### Electron affinity and minimum direct gap for films that contain silicon

This data set lists the electron affinity and minimum direct gap of 6 films that contain silicon. All values were calculated with BLYP in VASP. The calculations use structures previously relaxed with a different method, PBE.

| crystal | crystal structure | film | electron affinity (eV) | minimum direct gap (eV) |
|---|---|---|---|---|
| SiGe5(11-20) | P3m1 | 8.1 Å, H-capped | 3.3 | 1.327 |
| Si2Ge(001) | C2/c | 6.5 Å, H-capped | 3.3 | 1.280 |
| Si2C(100) | Imm2 | 9.7 Å | 4.5 | 0.805 |
| SiO2(0001) | P3_121 | 5.5 Å | 4.8 | 3.422 |
| SiC(10-10) | P6_3mc | 8.0 Å, H-capped | 1.8 | 3.032 |
| SiGe(010) | Cm | 4.0 Å, H-capped | 2.7 | 2.128 |

The values of electron affinity span from 1.8 eV (SiC(10-10)) up to 4.8 eV (SiO2(0001)). Within this table, minimum direct gap and electron affinity show no clear relationship.